Crystals that contain antimony: calculated volume per atom and density of states near the Fermi level

For 10 crystals that contain antimony, we calculated the volume per atom and density of states near the Fermi level with PBE, using the unnamed code, and the results are collected in the table below. The mean atomic mass in the table is not a calculated result, but follows directly from the chemical formula.

| crystal | mean atomic mass (u) | volume per atom (Å³) | DOS within 0.2 eV of the Fermi level (states/eV per atom) |
|---|---|---|---|
| Ga2SbP (R3m) | 73.0 | 25.294 | 0.047 |
| AlInSbP (P3m1) | 73.6 | 27.946 | 0.077 |
| LiAu2Sb2 (I4/mmm) | 128.9 | 25.740 | 0.277 |
| GaAlSb2 (C2/m) | 85.1 | 23.873 | 0.346 |
| MgZn3Sb2S (P4/mmm) | 70.9 | 24.727 | 0.371 |
| NaPd4Sb2 (R-3m) | 98.9 | 20.341 | 0.508 |
| Au2PbSb2 (Cmcm) | 168.9 | 32.034 | 0.534 |
| Ru2SbP (Pmn2_1) | 88.7 | 15.914 | 0.547 |
| In2AuSb3 (P-3m1) | 132.0 | 27.571 | 0.561 |
| Pt5PbSb (P4/mmm) | 186.3 | 18.862 | 0.682 |

In general, the density of states near the Fermi level is higher where the mean atomic mass is higher, although the trend is not strict. The trend does not hold for AlInSbP and MgZn3Sb2S. Although the mean atomic mass of AlInSbP, 73.6 u, is higher than that of MgZn3Sb2S, 70.9 u, its density of states near the Fermi level is lower, at 0.077 states/eV per atom against 0.371 states/eV per atom. Of the entries, 3 crystals contain phosphorus, and their mean density of states near the Fermi level is 0.224 states/eV per atom, whereas the remaining crystals average 0.468 states/eV per atom. Of all the entries, Pt5PbSb reaches the highest density of states near the Fermi level, 0.682 states/eV per atom, whereas Ga2SbP shows the lowest, 0.047 states/eV per atom.